## Calculated electron affinity and minimum direct gap for films with (010) faces

Listed below are electron affinity and minimum direct gap of 10 films with (010) faces. All values were calculated with HSE06@PBE using GPAW. The structures used here had been relaxed with PBEsol.

\begin{tabular}{lrrrr}
\hline
crystal & crystal structure & film & electron affinity (eV) & minimum direct gap (eV) \\
\hline
Al2In2BAs5(010) & Cm & 6.0 Å & 4.607 & 1.0 \\
Al2GaInS6(010) & Cm & 7.4 Å & 4.385 & 1.8 \\
Ge2TeS(010) & Cm & 9.9 Å & 3.958 & 1.1 \\
Zn2CdHgS4(010) & Cm & 7.9 Å & 3.900 & 2.8 \\
MgCd3Se2S2(010) & Cm & 6.3 Å & 3.665 & 2.8 \\
MgCd2Te3(010) & Imm2 & 13.7 Å & 3.602 & 2.3 \\
Na2LiN3O6(010) & Imm2 & 15.4 Å & 2.194 & 4.3 \\
BaSnS2(010) & P2\_1/c & 18.0 Å & 1.726 & 2.4 \\
HfO2(010) & P2\_12\_12 & 7.7 Å & 1.539 & 3.5 \\
BaSrI2F2(010) & P2\_1/m & 6.8 Å & 1.324 & 5.0 \\
\hline
\end{tabular}

As a rule, though not in every case, the crystals with a larger minimum direct gap have a smaller electron affinity. The tendency fails for Zn2CdHgS4(010) and MgCd2Te3(010): minimum direct gap 2.8 eV against 2.3 eV, electron affinity 3.900 eV against 3.602 eV. The crystal with the larger minimum direct gap, Zn2CdHgS4(010), has the larger electron affinity. The largest minimum direct gap is that of BaSrI2F2(010), at 5.0 eV, and the smallest is that of Al2In2BAs5(010), at 1.0 eV.